We calculated the minimum direct gap, effective electron mass and effective hole mass of 8 single layers that contain tellurium at the PBE+D3(BJ) level with CP2K 2026.2. The values are listed in the table below.

```
crystal        minimum direct gap (eV)  electron mass (mₑ)  hole mass (mₑ)
GaTe                               1.9                 0.3             2.0
In4TeSe2S                          1.4                 0.2             0.3
GaInTeSe                           1.3                 0.2             0.2
GaIn3Te2Se2                        1.2                 0.2             0.3
AlGaIn2Te2Se2                      1.2                 0.2             0.2
BiSb3Te2Se4                        1.1                 0.1             0.7
Sb6Te6Se2S                         0.9                 0.1             0.3
BiSb5Te9                           0.9                 0.1             0.5
```

No clear relation between the effective hole mass and the effective electron mass is apparent in this table. Averaged over the 4 crystals that contain indium, the effective hole mass is 0.2 mₑ. For the other crystals the average is 0.9 mₑ.